## Crystals of space group I4/mmm that contain aluminium: calculated density, formation energy and mean nearest-neighbour distance

For 10 crystals of space group I4/mmm that contain aluminium, the density, formation energy and mean nearest-neighbour distance were calculated with SevenNet-l3i5, using SevenNet, and are summarised in the table.

| crystal | density (g/cm³) | formation energy (eV/atom) | mean nearest-neighbour distance (Å) |
|---|---|---|---|
| Al2TlAgF8 | 5.09 | -2.86 | 2.00 |
| Li3Al | 1.18 | -0.09 | 2.84 |
| MgAl2O4 | 3.36 | -1.91 | 1.77 |
| Cr2Al | 5.75 | -0.20 | 2.46 |
| Ti3Al | 4.23 | -0.28 | 2.82 |
| YSc2AlN4 | 4.62 | -1.57 | 2.15 |
| BaSrNbAlO6 | 5.65 | -2.85 | 2.14 |
| AlRu7 | 10.83 | -0.05 | 2.62 |
| TaAl3 | 6.82 | -0.35 | 2.73 |
| Al5In2 | 4.43 | 0.08 | 2.90 |

A clear connection between the density and the mean nearest-neighbour distance is not apparent in these data. Of the crystals listed, AlRu7 has the highest density, at 10.83 g/cm³, and Li3Al the lowest, at 1.18 g/cm³.